# Effective hole mass and band gap of crystals that contain potassium

In this example we look at 9 crystals that contain potassium. For each of them the table gives the effective hole mass and band gap, all calculated with PBE+D3(BJ) using VASP.

\begin{tabular}{lrrr}
\hline
crystal & structure & hole mass (mₑ) & band gap (eV) \\
\hline
K2NaCl3 & I4/mmm & 1.87 & 5.02 \\
K3BrCl2 & P-3m1 & 1.30 & 4.72 \\
KLiH2O2 & C2 & 2.98 & 3.41 \\
KMgH3 & cubic perovskite & 0.69 & 2.62 \\
KYTaBiO6 & P4mm & 1.10 & 1.54 \\
K4SrSe2F2 & P4/mmm & 2.32 & 1.22 \\
K4PbCS & R3m & 4.96 & 0.99 \\
K2AuF5 & Cmcm & 3.02 & 0.68 \\
KYI2F2 & R3m & 0.78 & 0.45 \\
\hline
\end{tabular}

If we sort the table by band gap, K2NaCl3 comes out on top with 5.02 eV, and KYI2F2 sits at the bottom with 0.45 eV. Knowing the effective hole mass of a crystal in this table does not tell us much about its band gap, since the two show no clear relation here. The mean band gap is 0.78 eV for the 3 crystals that contain fluorine and 3.05 eV for the crystals that remain.